### Calculated surface energy and work function: films with (111) faces

This table gives calculated values of the surface energy and work function for 7 films with (111) faces. All values come from PBE calculations run in the unnamed plane-wave code.

```
crystal     crystal structure    film  surface energy (J/m²)  work function (eV)
PdSe2(111)               Pa-3   7.3 Å                   0.57               5.418
Pd(111)                   fcc  15.9 Å                   1.29               5.222
Co(111)                   fcc   4.1 Å                   2.05               4.997
In(111)                   bcc   8.8 Å                   0.33               3.837
TiH2(111)            fluorite   7.7 Å                   1.29               4.147
Cu3Pt(111)         Cu3Au type   8.6 Å                   1.39               4.955
La3In(111)         Cu3Au type  14.7 Å                   0.74               3.029
```

For these crystals, knowing the surface energy tells you little about the work function.